This table gives calculated values of the effective electron mass, effective hole mass and band gap for 13 crystals of two elements. The calculations used SCAN and were carried out in VASP 6.6.1. The atomic positions and cell shapes were taken from earlier relaxations carried out with PBEsol. Unlike the other quantities, the mean atomic mass is determined by the formula alone and was not calculated.

| crystal | structure | mean atomic mass (u) | electron mass (mₑ) | hole mass (mₑ) | band gap (eV) |
|---|---|---|---|---|---|
| Al2O3 | C2/m | 20.4 | 0.39 | 3.9 | 5.4 |
| HfO2 | Pca2_1 | 70.2 | 1.97 | 1.9 | 4.9 |
| Si3N4 | P6_3/m | 20.0 | 0.49 | 1.0 | 5.0 |
| MnO | R-3m | 35.5 | 0.33 | 0.8 | 1.7 |
| ZrO2 | fluorite | 41.1 | 0.83 | 0.7 | 3.9 |
| HfO2 | fluorite | 70.2 | 0.81 | 0.7 | 4.3 |
| TiO2 | fluorite | 26.6 | 0.81 | 0.6 | 1.6 |
| BiS2 | C2/m | 91.0 | 0.36 | 0.3 | 1.2 |
| CdSe | zinc blende | 95.7 | 0.09 | 0.2 | 1.0 |
| Si4Ge | R3m | 37.0 | 0.27 | 0.2 | 0.8 |
| Si5Ge3 | Cm | 44.8 | 0.26 | 0.2 | 0.8 |
| CdTe | zinc blende | 120.0 | 0.08 | 0.2 | 1.0 |
| Si5Sn3 | Cm | 62.1 | 0.24 | 0.1 | 0.4 |

As a rule, though with some deviations, the crystals whose effective electron mass is larger are also those whose effective hole mass is larger. One deviation concerns ZrO2 and Al2O3. The effective electron mass is larger for ZrO2, at 0.83 mₑ against 0.39 mₑ, but the effective hole mass of ZrO2, 0.7 mₑ, is smaller than that of Al2O3, 3.9 mₑ.